## Elastic constant C11, Young's modulus and elastic constant C13 for a set of crystals that contain magnesium

In this exercise we work with 18 crystals that contain magnesium, whose elastic constant C11, Young's modulus and elastic constant C13 were computed at the PBE+D3(BJ) level in VASP 6.6.1. Mean atomic masses need no calculation of this kind, since they follow from the formula.

```
crystal    structure  C11 (GPa)  Young's modulus (GPa)  C13 (GPa)  mean atomic mass (u)
MgSiN2           R3m     312.07                    212       62.3                  20.1
Mg2BrCl3        P3m1      70.56                     32        7.1                  39.1
MgPbO2          P4mm     120.34                     46       16.6                  65.9
Mg2PI            R3m      65.35                     28       10.6                  51.6
Mg2SiSe6S         R3      89.15                     47       11.6                  58.3
MgHgS2          P3m1      79.76                     42       42.2                  72.3
MgZnAsI         P3m1      76.06                     29        5.6                  72.9
MgI2            R-3m      49.25                     26        6.1                  92.7
Mg2IBr3         P3m1      58.47                     29        6.9                  69.2
Mg2SbI           R3m      50.17                     23        9.3                  74.3
Mg3Te2Se        P3m1      61.32                     34       28.3                  67.8
MgF2            R-3m     169.17                     81       29.4                  20.8
Mg2AsI           R3m      59.47                     26       10.2                  62.6
Mg2AsBr          R3m      64.28                     28       14.4                  50.9
MgBr2      CdI2 type      61.07                     29        6.5                  61.4
Mg2PBr           R3m      69.73                     30       14.7                  39.9
Li2MgO2        P-3m1     248.60                    221       55.4                  14.0
MgSnO2          I4mm     109.08                     59       32.2                  43.8
```

Young's modulus and elastic constant C11 tend to move together here, a higher Young's modulus mostly coming with a higher elastic constant C11. Against the tendency, Mg3Te2Se combines a higher Young's modulus than MgZnAsI (34 GPa against 29 GPa) with an elastic constant C11 that is lower (61.32 GPa against 76.06 GPa). Likewise, compare Mg2IBr3 with Mg2PI. The Young's modulus of Mg2IBr3 is higher (29 GPa versus 28 GPa), and still its elastic constant C11 of 58.47 GPa is lower than that of Mg2PI, which is 65.35 GPa. Consider the series Mg2PI 65.35 GPa, Mg2AsI 59.47 GPa, Mg2SbI 50.17 GPa. One element is replaced by the next heavier member of its group each time, and each step lowers the elastic constant C11.